## Table of density of states near the Fermi level and net spin moment per atom for crystals with the Heusler structure

Below are 8 crystals with the Heusler structure. For each, the table gives density of states near the Fermi level and net spin moment per atom as calculated with r2SCAN+SOC in VASP 6.6.1. The calculations use structures relaxed beforehand with r2SCAN.

| crystal | DOS within 0.2 eV of the Fermi level (states/eV per atom) | net moment per atom (μB) |
|---|---|---|
| MnAlCu2 | 0.31 | 0.961 |
| MnCo2Pb | 0.66 | 1.393 |
| FeCo2Pb | 0.18 | 1.500 |
| MnCo2Sn | 0.45 | 1.308 |
| ZnFeCo2 | 0.84 | 1.375 |
| MnAlNi2 | 0.63 | 1.175 |
| GaFeCo2 | 0.41 | 1.290 |
| MnAlRu2 | 0.39 | 0.545 |

The highest density of states near the Fermi level is that of ZnFeCo2, at 0.84 states/eV per atom. The lowest density of states near the Fermi level is that of FeCo2Pb, at 0.18 states/eV per atom. Density of states near the Fermi level says little about net spin moment per atom in this set. No clear pattern shows.